Layer spacing and mean nearest-neighbour distance of sheets that contain selenium

The table lists the layer spacing and mean nearest-neighbour distance of 15 sheets that contain selenium, calculated with PET-OMAD-S+D3(BJ) in UPET.

| crystal | form | layer spacing (Å) | mean nearest-neighbour distance (Å) |
|---|---|---|---|
| BiSbTe2Se | 2 layers | 9.663 | 2.9628 |
| InBiTe2Se | parallel, Te over Se | 9.412 | 2.9184 |
| Bi2TeSe2 | 3 layers | 9.403 | 2.9087 |
| BiAsTe2Se | 2 layers | 9.500 | 2.8771 |
| GeSnBi4Se8 | 2 layers | 13.026 | 2.7998 |
| InSe | turned 180°, Se over In | 8.118 | 2.6259 |
| SnSeS | parallel, S over Se | 6.509 | 2.6126 |
| WTeSe | 3 layers | 6.469 | 2.5820 |
| HfSnSe2S2 | 3 layers | 5.773 | 2.5763 |
| In2SeS | parallel, Se over a hollow | 7.930 | 2.5683 |
| Al2TeSe | 2 layers | 8.306 | 2.5316 |
| MoSe2 | 4 layers | 6.199 | 2.5018 |
| PtSe2 | turned 180°, Se over a deeper Se | 5.068 | 2.4867 |
| GaSe | turned 180°, Se over Ga | 7.746 | 2.4281 |
| MoSeS | 4 layers | 6.006 | 2.4220 |

As a rule, the layer spacing is larger where the mean nearest-neighbour distance is larger, with some exceptions. HfSnSe2S2 runs against this: its mean nearest-neighbour distance is larger than that of GaSe (2.5763 Å against 2.4281 Å), yet its layer spacing is smaller (5.773 Å against 7.746 Å). Averaged over the 5 crystals that contain bismuth, the layer spacing is 10.201 Å, against 6.812 Å for the rest.